For this exercise, 9 crystals that contain zirconium were calculated with PET-OMat-S in UPET, and the table gives their minimum optical phonon frequency and volume per atom.

```
crystal            min. optical phonon at Γ (cm⁻¹)  volume per atom (Å³)
ZrTiRuN3 (P3m1)                                 73                 10.50
ZrMo2N3 (P6_322)                               128                 10.81
Zr2VCN2 (Immm)                                 140                 11.39
ZrHfGe2O8 (Pmmm)                                47                 11.52
Sc2ZrN3 (P-3m1)                                157                 11.72
Zr3C2N (P6_3/mcm)                              191                 12.75
ZrHfTi2Si8 (C222)                               97                 15.40
Zr2Co2SbAs (R3m)                               127                 17.76
MgZr (R-3m)                                    117                 22.58
```

The volume per atom ranges from 10.50 Å³ for ZrTiRuN3 up to 22.58 Å³ for MgZr. If we sort the crystals by volume per atom, the minimum optical phonon frequency goes up and down without a clear pattern. An almost equal volume per atom does not guarantee a similar minimum optical phonon frequency. ZrHfGe2O8 and Sc2ZrN3 have volumes per atom of 11.52 Å³ and 11.72 Å³, yet minimum optical phonon frequencies of 47 cm⁻¹ and 157 cm⁻¹.